Listed below are 12 films with (001) faces together with their density of states near the Fermi level and work function. These quantities were computed with revPBE, and the calculations were run in VASP. The atomic positions and cell shapes were taken from earlier relaxations carried out with PBEsol.

```
crystal        crystal structure                     film  DOS within 0.2 eV of the Fermi level (states/eV per atom)  work function (eV)
NiGe(001)                   Pnma                   11.5 Å                                                       0.46                 4.2
AlNi3B2(001)                   –   9 Å, Al at the surface                                                       0.43                 4.0
CoPtSiGe(001)               P2_1                   11.0 Å                                                       0.43                 5.0
ZrN(001)               rock salt                   18.2 Å                                                       0.32                 2.0
MgHg2(001)                     –  14 Å, Hg at the surface                                                       0.38                 3.9
NiB(001)                       –    9 Å, B at the surface                                                       0.29                 5.1
Ni3B2P(001)                    –    9 Å, P at the surface                                                       0.31                 4.6
NiSi(001)                   Pnma                   13.8 Å                                                       0.40                 4.3
Mg2Hg3Pb(001)                  –  14 Å, Pb at the surface                                                       0.34                 3.5
IrO2(001)                   Pa-3                    9.7 Å                                                       0.75                 5.3
TiSi2(001)                  Cmcm                    5.3 Å                                                       0.51                 4.3
Cu(001)                      fcc                   10.7 Å                                                       0.29                 4.4
```

Within this table, the density of states near the Fermi level and the work function show no clear relation to each other.